# Net spin moment per atom and mean nearest-neighbour distance of crystals of two elements

This table gives calculated net spin moment per atom and mean nearest-neighbour distance for 7 crystals of two elements. All values come from rVV10 calculations that we run in VASP 6.6.1.

| crystal | structure | net moment per atom (μB) | mean nearest-neighbour distance (Å) |
|---|---|---|---|
| FeNi | WC type | 1.573 | 2.5239 |
| FeTe | P4/nmm | 0.986 | 2.6007 |
| NiO | rock salt | 0.908 | 2.1214 |
| CrBr3 | R-3 | 0.750 | 2.5338 |
| ReTe2 | Pa-3 | 0.267 | 2.7470 |
| VS2 | P6_3mc | 0.175 | 2.3729 |
| VCl3 | R-3 | 0.000 | 2.3926 |

Of all the crystals here, FeNi shows the largest net spin moment per atom, at 1.573 μB, while VCl3 shows the smallest net spin moment per atom, at 0.000 μB. We find no clear connection between the mean nearest-neighbour distance and the net spin moment per atom of these crystals.